Listed below are the maximum shift of a host atom and outward shift of the neighbours of 12 point defects in crystals that contain oxygen, as calculated with SevenNet-0 in SevenNet.

| crystal | crystal structure | defect | max. shift of a host atom (Å) | mean outward shift of neighbours (Å) |
|---|---|---|---|---|
| MgZn4CdO6 | P3m1 | Zn vacancy (site 3 of 4), cell of 35 atoms | 0.464 | 0.45 |
| ZrHfO4 | Pmmn | Hf vacancy, cell of 47 atoms | 0.374 | 0.29 |
| HfO2 | P4_2/nmc | Hf vacancy, −3% biaxial strain in the (001) plane, cell of 23 atoms | 0.283 | 0.25 |
| Ga2CdO4 | spinel | Ga vacancy, cell of 27 atoms | 0.320 | 0.25 |
| ScAl2GaO6 | R3 | Al vacancy (site 2 of 2), cell of 39 atoms | 0.277 | 0.21 |
| Zn3CdO4 | P3m1 | O vacancy (site 2 of 4), cell of 31 atoms | 0.245 | 0.19 |
| SrTiO3 | cubic perovskite | Sr-on-Ti antisite, cell of 40 atoms | 0.187 | 0.19 |
| GeSn3O8 | Cmmm | Sn vacancy (site 1 of 2), cell of 23 atoms | 0.122 | 0.05 |
| ZrHf2TiO8 | I-42m | O vacancy (4-fold site), cell of 23 atoms | 0.155 | -0.03 |
| SiGeO4 | Pnc2 | Si-on-Ge antisite, cell of 24 atoms | 0.079 | -0.07 |
| CuO | P4_2/mmc | O vacancy, cell of 31 atoms | 0.175 | -0.17 |
| LaBeSbO | P4/nmm | Be-on-Sb antisite, cell of 32 atoms | 0.205 | -0.20 |

In most cases, the crystal with the larger maximum shift of a host atom also has the larger outward shift of the neighbours. An exception: the Be-on-Sb antisite in LaBeSbO has a maximum shift of a host atom of 0.205 Å and the Sn vacancy in GeSn3O8 one of 0.122 Å, so the maximum shift of a host atom of the Be-on-Sb antisite in LaBeSbO is larger. Even so, the outward shift of the neighbours of the Be-on-Sb antisite in LaBeSbO (-0.20 Å) is smaller than that of the Sn vacancy in GeSn3O8 (0.05 Å). The outward shift of the neighbours is largest for the Zn vacancy in MgZn4CdO6 (0.45 Å) and smallest for the Be-on-Sb antisite in LaBeSbO (-0.20 Å).